Here we consider 9 zinc vacancies and report their outward shift of the neighbours and defect formation energy, which were calculated at the PBE level with Quantum ESPRESSO 7.5.

| crystal | crystal structure | defect | mean outward shift of neighbours (Å) | defect formation energy (eV) |
|---|---|---|---|---|
| Zn3Te2Se | Cmc2_1 | Zn vacancy (site 1 of 3), cell of 23 atoms | -0.18 | 2.27 |
| ZnCdTeSe | Cm | Zn vacancy, +2.25% biaxial strain in the (11-20) plane, cell of 31 atoms | -0.09 | 2.65 |
| ZnAu | CsCl type | Zn vacancy, cell of 31 atoms | -0.05 | 0.10 |
| Zn4Te2SeS | Amm2 | Zn vacancy (next to 2 S and 2 Te), cell of 31 atoms | -0.04 | 2.28 |
| Ti2Zn | I4/mmm | Zn vacancy, cell of 26 atoms | -0.01 | 1.61 |
| ZnSiN2 | P3m1 | Zn vacancy, cell of 35 atoms | 0.00 | 3.08 |
| ZnBeO2 | P3m1 | Zn vacancy, cell of 35 atoms | 0.01 | 4.73 |
| Zn2Cd3SeS4 | R3m | Zn vacancy (next to 3 S and 1 Se), cell of 29 atoms | 0.02 | 3.50 |
| MgZn5O6 | P3m1 | Zn vacancy (site 3 of 5), cell of 35 atoms | 0.28 | 5.36 |

A higher defect formation energy generally goes along with a larger outward shift of the neighbours in this set. Among the departures from this tendency is the Zn vacancy in ZnCdTeSe. Its defect formation energy of 2.65 eV exceeds the 1.61 eV of the Zn vacancy in Ti2Zn, whereas its outward shift of the neighbours (-0.09 Å) is smaller than the -0.01 Å found for the Zn vacancy in Ti2Zn. The comparison of the Zn vacancy in Zn3Te2Se with the Zn vacancy in ZnAu gives a further case of this kind. With a defect formation energy of 2.27 eV, the Zn vacancy in Zn3Te2Se lies above the Zn vacancy in ZnAu at 0.10 eV, and still its outward shift of the neighbours (-0.18 Å) is smaller than that of the Zn vacancy in ZnAu (-0.05 Å). At one end of the range stands the Zn vacancy in MgZn5O6, with a defect formation energy of 5.36 eV, and at the other the Zn vacancy in ZnAu, with 0.10 eV. Throughout, the defects are neutral, and the energies assume that atoms are exchanged with the pure elements.